Band gap and formation energy of crystals of space group C2/m that contain germanium

I calculated the band gap and formation energy of 7 crystals of space group C2/m that contain germanium with rev-vdW-DF2, running CP2K, and set out the values in the table below. Note that only the mean atomic mass is not calculated here: it is determined by the formula.

| crystal | band gap (eV) | mean atomic mass (u) | formation energy (eV/atom) |
|---|---|---|---|
| HfSiGe4N8 | 0.855 | 44 | -0.46 |
| W3Si4Ge2 | 0.000 | 90 | -0.06 |
| ZrSiGe4N8 | 0.635 | 37 | -0.38 |
| SiGe4PbN8 | 0.521 | 46 | 0.08 |
| GeSeS | 0.000 | 61 | -0.23 |
| Ge6Te2SeS3 | 0.186 | 72 | -0.29 |
| SiGe4SnN8 | 1.103 | 39 | -0.12 |

The 4 crystals that contain nitrogen have a mean band gap of 0.778 eV, the others one of 0.062 eV. Looking down the table, I see that the crystals with a larger band gap mostly show a lower mean atomic mass. A counterexample: HfSiGe4N8 (band gap 0.855 eV, mean atomic mass 44 u) and ZrSiGe4N8 (band gap 0.635 eV, mean atomic mass 37 u). The band gap of HfSiGe4N8 is larger, yet its mean atomic mass is higher.